The table below holds 7 crystals of space group Pmm2. Its columns give the density of states near the Fermi level and Fermi velocity. The values come from calculations with LAK in VASP 6.6.1. The atomic positions and cells had already been relaxed with PBEsol. Note the difference in origin: the mean atomic mass is set by the formula, while the other values are calculated.

\begin{tabular}{lrrr}
\hline
crystal & DOS within 0.2 eV of the Fermi level (states/eV per atom) & mean atomic mass (u) & mean Fermi velocity (×10⁵ m/s) \\
\hline
TaSiC2 & 0.288 & 58.26 & 4.2 \\
In2CuAg & 0.253 & 100.26 & 10.2 \\
CrMoN2 & 0.633 & 43.99 & 3.6 \\
AlGaSbN & 0.259 & 58.12 & 8.2 \\
CuIrWMo & 0.599 & 133.89 & 4.4 \\
LiBTeS & 0.152 & 44.35 & 10.3 \\
ZnSnS2 & 0.173 & 62.05 & 7.4 \\
\hline
\end{tabular}

LiBTeS has the highest Fermi velocity here, 10.3 ×10⁵ m/s. CrMoN2 has the lowest, 3.6 ×10⁵ m/s. A higher Fermi velocity usually means a lower density of states near the Fermi level in this table. The link is a tendency, not an exact one. Compare In2CuAg with ZnSnS2. The Fermi velocity of In2CuAg is higher, 10.2 ×10⁵ m/s against 7.4 ×10⁵ m/s. But the density of states near the Fermi level of In2CuAg is higher, 0.253 states/eV per atom against 0.173 states/eV per atom.